We calculated the band gaps of 14 crystals that contain gallium. The method was SCAN, and the program was VASP. The geometries used here come from an earlier relaxation with HSE06. The mean atomic mass is not a calculated result. It follows directly from the chemical formula.

```
crystal         structure  mean atomic mass (u)  band gap (eV)
GaCuO2               R-3m                 41.32            1.2
Al5Ga2InSb4As4         P1                 73.49            0.3
AlGa3Ag4Te8            C2                105.53            0.7
ScAlGa4In2As8          Pm                 73.74            0.3
AlGa3Ag4Se8            C2                 81.21            0.9
Ga4SbAs3           Cmc2_1                 78.18            0.2
AlGaAg2S4             I-4                 55.09            2.0
Ga4SbAs3           P6_3mc                 78.18            0.2
TaNb3Ga4O16            C2                 41.44            3.7
AlGa3Ag4S8             C2                 57.76            1.7
Sc5GaN6              C2/m                 31.55            0.8
AlGaAg2S4          P222_1                 55.09            1.9
Ga4SbAs3               Pm                 78.18            0.0
ScAlGa2O6            C2/m                 30.74            2.4
```

In this table, the band gap mostly falls as the mean atomic mass rises. A few crystals may depart from this. Compare AlGa3Ag4Se8 with Al5Ga2InSb4As4. The mean atomic mass is 81.21 u for AlGa3Ag4Se8 and 73.49 u for Al5Ga2InSb4As4. The band gap, however, is 0.9 eV for AlGa3Ag4Se8 and 0.3 eV for Al5Ga2InSb4As4, so that of AlGa3Ag4Se8 is larger. Of the crystals listed, 3 contain oxygen. These have a mean band gap of 2.4 eV, compared with 0.8 eV for the remainder. The band gap of TaNb3Ga4O16 is the largest in this set, at 3.7 eV. At the other end, Ga4SbAs3 (Pm) has a band gap of 0.0 eV. Consider AlGa3Ag4S8 1.7 eV, AlGa3Ag4Se8 0.9 eV, AlGa3Ag4Te8 0.7 eV. Here one element is replaced by the next one down its group, and the band gap decreases every time.